# Data on crystals with the zinc-blende structure that contain nitrogen: lattice parameter a, elastic constant C11 and Debye temperature

For 7 crystals with the zinc-blende structure that contain nitrogen, the lattice parameter a, elastic constant C11 and Debye temperature given here were obtained from PET-OMat-S calculations carried out with UPET.

| crystal | a (Å) | C11 (GPa) | elastic Debye temperature (K) |
|---|---|---|---|
| InN | 5.051 | 162.4 | 380.1 |
| ScN | 4.895 | 176.1 | 523.3 |
| NiN | 4.317 | 220.1 | 274.6 |
| CoN | 4.249 | 277.3 | 362.6 |
| FeN | 4.225 | 299.7 | 483.8 |
| AlN | 4.402 | 289.7 | 938.6 |
| GaN | 4.548 | 252.9 | 614.3 |

There is a general tendency for the elastic constant C11 to be lower in crystals whose lattice parameter a is larger. AlN and NiN go against this: AlN has the larger lattice parameter a of the two (4.402 Å against 4.317 Å), yet its elastic constant C11 is higher (289.7 GPa against 220.1 GPa). The lattice parameter a increases step by step along the series AlN 4.402 Å, GaN 4.548 Å, InN 5.051 Å. At one end of the range stands InN, whose lattice parameter a of 5.051 Å is the largest in the table, and at the other end FeN, with 4.225 Å.